Computed lattice parameter a and maximum zone-centre phonon frequency without LO shift for a set of crystals of the Cu3Au type

Using the unnamed code, we computed the lattice parameter a and maximum zone-centre phonon frequency without LO shift of 14 crystals of the Cu3Au type at the PBEsol level. The results are listed in the table. The mean atomic mass listed in the table is not a calculated quantity but follows directly from the chemical formula.

| crystal | a (Å) | mean atomic mass (u) | max. phonon at Γ, no LO shift (cm⁻¹) |
|---|---|---|---|
| LiGa3 | 3.992 | 54.03 | 317.23 |
| LiAl3 | 4.001 | 21.97 | 367.64 |
| TaAg3 | 4.094 | 126.14 | 140.27 |
| ZrRh3 | 3.905 | 99.99 | 215.22 |
| NbW3 | 4.039 | 161.11 | 227.03 |
| AlFe3 | 3.599 | 48.63 | 370.15 |
| RhRu3 | 3.769 | 101.53 | 181.02 |
| Ta3Ni | 3.999 | 150.39 | 195.78 |
| LiIn3 | 4.481 | 87.85 | 225.74 |
| Hf3Ag | 4.305 | 160.84 | 161.52 |
| Li3Pd | 3.846 | 31.81 | 435.68 |
| TiPd3 | 3.867 | 91.78 | 219.82 |
| Fe3Pt | 3.673 | 90.65 | 290.71 |
| Al3Pt | 3.901 | 69.01 | 347.37 |

In general, the mean atomic mass decreases as the maximum zone-centre phonon frequency without LO shift increases, so that a higher maximum zone-centre phonon frequency without LO shift mostly goes with a lower mean atomic mass. For NbW3 and RhRu3 the trend is reversed: NbW3 has the higher maximum zone-centre phonon frequency without LO shift of the two (227.03 cm⁻¹ against 181.02 cm⁻¹), while its mean atomic mass is higher (161.11 u against 101.53 u).

Among the crystals considered, Li3Pd has the highest maximum zone-centre phonon frequency without LO shift (435.68 cm⁻¹), whereas TaAg3 has the lowest maximum zone-centre phonon frequency without LO shift (140.27 cm⁻¹). Each step down the group in the series LiAl3 367.64 cm⁻¹, LiGa3 317.23 cm⁻¹, LiIn3 225.74 cm⁻¹ is accompanied by a decrease in the maximum zone-centre phonon frequency without LO shift. Although the maximum zone-centre phonon frequency without LO shift is almost identical for NbW3 (227.03 cm⁻¹) and LiIn3 (225.74 cm⁻¹), the mean atomic mass differs markedly, at 161.11 u and 87.85 u, respectively.